# Results for Grüneisen parameter and Young's modulus of crystals that contain tantalum

This table contains 18 crystals that contain tantalum. Their Grüneisen parameter and Young's modulus were computed in VASP with PBEsol.

| crystal | Grüneisen parameter at 300 K | Young's modulus (GPa) |
|---|---|---|
| TaGaNi2 (Heusler) | 2.3 | 127 |
| TaCo2Ag (P4/mmm) | 2.2 | 280 |
| TaNbNi2 (P4/mmm) | 2.0 | 149 |
| Ta3Au (Fm-3m) | 2.0 | 160 |
| TiTaRuW (F-43m) | 1.9 | 228 |
| TiTaNbC3 (I4mm) | 1.8 | 534 |
| TiTaW2 (Pmmm) | 1.7 | 187 |
| TaV3 (Fm-3m) | 1.7 | 112 |
| TaNbMo2 (P4/mmm) | 1.7 | 241 |
| TaMo2 (Fmmm) | 1.6 | 285 |
| TaMo3 (Cmmm) | 1.6 | 300 |
| TaW2Mo (F-43m) | 1.6 | 334 |
| TaSiAs (P4/nmm) | 1.6 | 274 |
| Ta2Be (I4/mcm) | 1.5 | 288 |
| TaO (Pm-3m) | 1.5 | 449 |
| Zr2TaB6 (R-3m) | 1.5 | 543 |
| Ta3NbP4 (C2) | 1.4 | 315 |
| Ti2TaB6 (R-3m) | 1.4 | 599 |

Where the Young's modulus is higher, the Grüneisen parameter is mostly smaller. One exception is given by TaCo2Ag, whose Young's modulus (280 GPa) is higher than that of TaV3 (112 GPa) while its Grüneisen parameter (2.2) is larger than that of TaV3 (1.7).